Calculations with MACE-MPA-0 in MACE gave the bulk modulus, elastic constant C13 and mean nearest-neighbour distance shown below for 8 crystals that contain manganese.

```
crystal      structure  bulk modulus (GPa)  C13 (GPa)  mean nearest-neighbour distance (Å)
Mn2GaAgTe4       I-42m               38.43         33                                2.726
MnGe3TeSe3      P4/mmm               61.35         22                                2.838
MnZnAlCu          P4mm              119.95        110                                2.600
MnPtGe        P4_2/mmc              121.21        119                                2.616
MnZn2Al2Ni3     P4/mmm              127.53        126                                2.503
Hf2MnNi         P4/mmm              132.83         88                                2.727
Y2MnNiO6         P-6m2              140.35        116                                2.003
VMnP            P4/nmm              179.15        143                                2.375
```

The extremes of elastic constant C13 are 143 GPa for VMnP and 22 GPa for MnGe3TeSe3. Most crystals with a higher elastic constant C13 show a smaller mean nearest-neighbour distance. One exception is MnZn2Al2Ni3 against Y2MnNiO6: MnZn2Al2Ni3 has the higher elastic constant C13 (126 GPa against 116 GPa), yet its mean nearest-neighbour distance is larger (2.503 Å against 2.003 Å).